**Effective electron mass, band gap and effective hole mass of crystals of four elements**

The table that follows gathers 11 crystals of four elements together with their effective electron mass, band gap and effective hole mass. The values are not measured but calculated, with MS2 as implemented in GPAW. The crystal structures used here had previously been relaxed with rev-vdW-DF2. Unlike the other columns, the mean atomic mass requires no calculation of the kind described here, since it is fixed by the formula.

```
crystal,electron mass (mₑ),band gap (eV),mean atomic mass (u),hole mass (mₑ)
GeSnTeSe (Pm),0.182,0.31,99.48,0.3
Ge4TeSe2S (Pm),0.264,0.61,76.02,0.3
Ge5Sn3TeSe7 (Pm),0.216,0.61,87.48,0.3
GeSnSeS (Pm),0.322,0.63,75.59,0.3
Sn4AsClF4 (Cm),0.630,0.50,66.12,0.4
ZnSnSeS (R3m),0.419,0.94,73.78,0.4
AlB3SbN3 (Imm2),0.550,0.82,27.90,0.5
AlB3PN3 (Imm2),0.535,1.47,16.55,0.6
ScGe2SbS5 (P3m1),0.756,0.81,52.48,0.9
WMoTe2Se2 (P3m1),0.541,0.63,115.49,1.1
MgSi2GeO6 (R3),1.189,3.24,24.91,1.2
```

I find that effective electron mass and effective hole mass tend to rise together: where the effective electron mass is larger, the effective hole mass is usually larger as well. A counterexample: Sn4AsClF4 (effective electron mass 0.630 mₑ, effective hole mass 0.4 mₑ) and AlB3PN3 (effective electron mass 0.535 mₑ, effective hole mass 0.6 mₑ). The effective electron mass of Sn4AsClF4 is larger, yet its effective hole mass is smaller. With an effective electron mass of 0.550 mₑ, AlB3SbN3 is very close to WMoTe2Se2 at 0.541 mₑ. The effective hole mass, on the other hand, is 0.5 mₑ for AlB3SbN3 and 1.1 mₑ for WMoTe2Se2. No crystal in the table exceeds MgSi2GeO6 in effective electron mass (1.189 mₑ), and none falls below GeSnTeSe (0.182 mₑ).